## Density of states near the Fermi level and mean nearest-neighbour distance for films that contain tin

For each of 16 films that contain tin, the density of states near the Fermi level and mean nearest-neighbour distance were calculated using PBEsol as implemented in GPAW 26.7.0, and the results are collected in the following table.

| crystal | crystal structure | film | DOS within 0.2 eV of the Fermi level (states/eV per atom) | mean nearest-neighbour distance (Å) |
|---|---|---|---|---|
| GaMo6Sn(0001) | – | 9 Å, Ga at the surface | 0.747 | 2.6508 |
| Cu2Sn3(0001) | – | 13 Å, Sn at the surface | 0.510 | 2.6270 |
| Ti2Sn(11-20) | P6_3/mmc | 4.7 Å | 1.317 | 2.7441 |
| LuAuSn(110) | half-Heusler | 7.0 Å | 0.944 | 2.8192 |
| Cu2Au2SnSb(001) | – | 13 Å, Sb at the surface | 0.403 | 2.7012 |
| MnCu2Sn(100) | Ama2 | 8.5 Å | 0.706 | 2.6059 |
| InSn(010) | C2/m | 10.2 Å | 0.524 | 3.1650 |
| AgAu2Sn(10-10) | – | 8 Å, Ag at the surface | 0.414 | 2.7066 |
| Au3Sn8Sb4(001) | – | 10 Å, Sb at the surface | 0.345 | 2.7913 |
| In4Sn(001) | – | 13 Å, Sn at the surface | 0.355 | 2.9618 |
| BaGa4Sn(11-20) | P3m1 | 7.1 Å | 0.250 | 2.7946 |
| Ge3Sn3Se4O8(010) | – | 7 Å, Se at the surface | 0.240 | 2.0208 |
| BaZn2Sn2(100) | P4/nmm | 9.5 Å | 0.351 | 2.8582 |
| CuAgPdSn(100) | Pmn2_1 | 4.5 Å | 0.557 | 2.6566 |
| AuSn2(001) | I4/mmm | 19.4 Å | 0.384 | 2.9758 |
| PtSn4(001) | Ccce | 12.8 Å | 0.476 | 2.6934 |

We find no consistent trend linking the density of states near the Fermi level to the mean nearest-neighbour distance among the entries listed. Ti2Sn(11-20) shows the highest density of states near the Fermi level of all entries, 1.317 states/eV per atom. At the other end of the range lies Ge3Sn3Se4O8(010), with 0.240 states/eV per atom.